Crystals of three elements: volume per atom, density and minimum direct gap

Calculated with PBE+D3(BJ) in Quantum ESPRESSO: volume per atom, density and minimum direct gap of 14 crystals of three elements.

| crystal | structure | volume per atom (Å³) | density (g/cm³) | minimum direct gap (eV) |
|---|---|---|---|---|
| Sr3BiP | P-6m2 | 41.77 | 4.00 | 0.2 |
| Cd6SeS5 | P3m1 | 25.76 | 4.91 | 0.7 |
| Ga8Se7S | P3m1 | 24.09 | 4.92 | 0.8 |
| Ga2SeS | P3m1 | 22.97 | 4.53 | 1.1 |
| RbCdBr3 | cubic perovskite | 33.35 | 4.36 | 1.3 |
| MgSnS2 | I4mm | 21.07 | 4.08 | 1.3 |
| HgPb2I6 | P3m1 | 39.58 | 6.42 | 1.5 |
| TlSbO2 | P4mm | 18.68 | 7.96 | 1.6 |
| Al2SeS | P-3m1 | 22.94 | 2.99 | 2.4 |
| Be2PI | R3m | 19.65 | 3.72 | 2.4 |
| Mg6SeS5 | P3m1 | 22.80 | 2.34 | 2.8 |
| LiHO | P4/nmm | 8.34 | 1.59 | 4.4 |
| CsClO4 | F-43m | 20.89 | 3.08 | 5.5 |
| BeSO4 | I-4 | 11.62 | 2.50 | 7.3 |

Mostly, the volume per atom is smaller in crystals whose minimum direct gap is larger. The tendency does not always hold. For HgPb2I6, the minimum direct gap is larger than for Ga8Se7S (1.5 eV against 0.8 eV), and still its volume per atom is larger (39.58 Å³ against 24.09 Å³). Sr3BiP has the largest volume per atom in the table, 41.77 Å³. LiHO has the smallest, 8.34 Å³. Averaged over the 4 crystals that contain oxygen, the volume per atom comes to 14.88 Å³. Over the others it comes to 27.40 Å³.